SevenNet 0.13.0 calculations with SevenNet-0 give the surface energy and mean nearest-neighbour distance listed here for 10 films with (001) faces.

```
crystal       crystal structure    film  surface energy (J/m²)  mean nearest-neighbour distance (Å)
Ti2N(001)              I4_1/amd   6.6 Å                   1.89                                 2.02
TiSi2(001)                 Cmcm   7.1 Å                   1.41                                 2.46
GeSnO4(001)              P2_1/c   9.8 Å                   1.08                                 1.90
TiO2(001)              I4_1/amd  21.5 Å                   1.03                                 1.95
CoNiSi2(001)               P2_1   8.9 Å                   0.93                                 2.30
MgZnO2(001)            I4_1/amd   8.6 Å                   0.69                                 2.12
CoIrSi2(001)               P2_1  18.5 Å                   0.65                                 2.35
SrSi2(001)               P4_132   4.9 Å                   0.55                                 2.67
Mg2Cd(001)                 Cmcm   5.0 Å                   0.51                                 3.05
LaBi(001)             rock salt  16.6 Å                   0.41                                 3.29
```

The surface energy is highest for Ti2N(001), at 1.89 J/m², and lowest for LaBi(001), at 0.41 J/m². The surface energy and the mean nearest-neighbour distance tend to move in opposite directions: a higher surface energy mostly comes with a smaller mean nearest-neighbour distance.

An exception: TiSi2(001) has a higher surface energy than MgZnO2(001) (1.41 J/m² against 0.69 J/m²), while its mean nearest-neighbour distance is larger (2.46 Å against 2.12 Å). Averaged over the 3 crystals that contain titanium, the surface energy is 1.44 J/m². The remaining crystals average 0.69 J/m².